**Calculated density, net spin moment per atom and volume per atom for crystals that contain platinum**

This entry collects density, net spin moment per atom and volume per atom of 11 crystals that contain platinum. We calculated everything with LDA, using VASP 6.6.1. Mean atomic mass comes straight from the formula, not from the calculations.

```
crystal      structure  mean atomic mass (u)  density (g/cm³)  net moment per atom (μB)  volume per atom (Å³)
Fe2Ni9Pt        P4/mmm                  69.6             10.9                     0.895                 10.63
Fe3Co4Ni4Pt       Pmm2                  69.4             10.8                     1.393                 10.68
Fe3Co4Pt        I4/mmm                  74.8             11.2                     1.805                 11.11
Fe5Co3Pt2       P4/mmm                  84.6             12.2                     1.836                 11.56
FeCoNiPt          P2/m                  92.1             13.1                     1.276                 11.65
Co2PtIr2Ru          Pm                 133.1             17.3                     0.429                 12.81
ErCu4Pt          F-43m                 102.8             12.7                     0.419                 13.49
MnGaPt        P6_3/mmc                 106.6             12.9                     1.054                 13.72
Fe2Pd9Pt        P4/mmm                 105.4             12.6                     0.746                 13.85
YNi2Pt3           Cmmm                 131.9             14.1                     0.000                 15.50
MnPt2Se3         P-3m1                 113.7             10.2                     0.731                 18.51
```

The volume per atom runs from 10.63 Å³ for Fe2Ni9Pt up to 18.51 Å³ for MnPt2Se3. There is a general tendency for a larger volume per atom to come with a higher mean atomic mass.

Not every pair follows it. For Fe2Pd9Pt the volume per atom is 13.85 Å³ and for Co2PtIr2Ru it is 12.81 Å³, but the mean atomic mass of Fe2Pd9Pt (105.4 u) is lower than that of Co2PtIr2Ru (133.1 u). If we group the 6 crystals that contain iron on their own, their volume per atom averages 11.58 Å³. The others average 14.81 Å³. Calculations of this kind don't show whether all of these crystals can be made, and some exist only on paper.